## Films that contain zinc: band gap and ionisation energy

Each row is one of 8 films that contain zinc. The columns give the band gap and ionisation energy. These are calculated values (PW91, SIESTA 5.4.2). Structure relaxation was a separate step. It used another method, PBEsol.

| crystal | crystal structure | film | band gap (eV) | ionisation energy (eV) |
|---|---|---|---|---|
| VZn2BAs4(100) | I-4 | 5.3 Å | 0.292 | 4.8 |
| K4ZnAsP(11-20) | R3m | 8.5 Å | 0.373 | 2.4 |
| ZnSnSbAs(11-20) | R3m | 4.3 Å | 0.721 | 4.9 |
| MgZnO2(010) | C2/m | 7.5 Å | 0.939 | 4.4 |
| ScZnInO4(11-20) | R3m | 8.5 Å | 1.995 | 5.3 |
| V2Zn2O7(110) | C2/m | 15.1 Å | 2.213 | 7.2 |
| MgZnCd2S4(11-20) | P3m1 | 8.0 Å | 2.489 | 6.2 |
| Mg2Zn3Se2S3(11-20) | R3m | 5.9 Å | 2.980 | 6.0 |

Crystals with a higher ionisation energy tend to have a larger band gap as well. Not all crystals follow it. V2Zn2O7(110) has a higher ionisation energy than Mg2Zn3Se2S3(11-20), 7.2 eV versus 6.0 eV. Its band gap, however, is smaller: 2.213 eV versus 2.980 eV. Mg2Zn3Se2S3(11-20) has the largest band gap in the table, with 2.980 eV. VZn2BAs4(100) has the smallest band gap, with 0.292 eV. Take the 3 crystals that contain arsenic. On average, their band gap is 0.462 eV. The other crystals average 2.123 eV.